### Crystals of space group I-4m2: shear modulus, elastic constant C33 and minimum optical phonon frequency

Calculated with PBEsol in Quantum ESPRESSO 7.5: shear modulus, elastic constant C33 and minimum optical phonon frequency for 11 crystals of space group I-4m2.

```
crystal    shear modulus (GPa)  C33 (GPa)  min. optical phonon at Γ (cm⁻¹)
PdPtGe                    45.1      201.0                              127
AlGa2PN2                  77.2      176.8                              116
Al2BAs2P                  54.1      167.5                              103
Al3As2N                   46.8      111.0                               79
Zn2BeSeS2                 38.1      115.4                               72
SiGe9                     50.9      120.0                               61
Ga2BSbAs2                 42.5      129.7                               52
Mg3Te2Se                  12.5       46.8                               46
In2BAsP2                  32.6      139.7                               42
MgHg2Te3                  12.6       47.4                               21
Hg3Se2S                   14.5       63.1                               19
```

- Elastic constant C33 spans from 46.8 GPa for Mg3Te2Se to 201.0 GPa for PdPtGe.
- A higher elastic constant C33 generally goes with a higher shear modulus here, though not in every case.
- In2BAsP2 and Al3As2N go against this: In2BAsP2 has the higher elastic constant C33 (139.7 GPa against 111.0 GPa) but the lower shear modulus (32.6 GPa against 46.8 GPa).
- The 3 crystals that contain selenium have a mean elastic constant C33 of 75.1 GPa, the rest 136.6 GPa.